Calculated with rev-vdW-DF2 in CP2K, the lattice parameter a and density of 6 crystals of space group I-4 that contain arsenic are collected in the table below. The column of mean atomic mass needs no calculation, since it follows from the formula.

\begin{tabular}{lrrr}
\hline
crystal & a (Å) & density (g/cm³) & mean atomic mass (u) \\
\hline
GaIn2SbAs4 & 6.174 & 5.01 & 90 \\
AlGaIn2As4 & 5.969 & 4.92 & 78 \\
GaIn2BAs4 & 5.782 & 5.42 & 76 \\
BAsO4 & 4.479 & 3.62 & 25 \\
Mg2SiSnAs4 & 6.053 & 3.89 & 62 \\
ZnCdSn2As4 & 6.078 & 5.29 & 89 \\
\hline
\end{tabular}

- In general, a larger lattice parameter a goes with a higher mean atomic mass in this table.
- The tendency does not hold for Mg2SiSnAs4 and AlGaIn2As4. Of the two, Mg2SiSnAs4 has the larger lattice parameter a (6.053 Å against 5.969 Å), while its mean atomic mass is lower: 62 u against 78 u.
- Among these crystals, GaIn2SbAs4 has the largest lattice parameter a, at 6.174 Å, while BAsO4 has the smallest, at 4.479 Å.

It remains open from calculations of this kind whether all these crystals can be made, since some exist only on paper.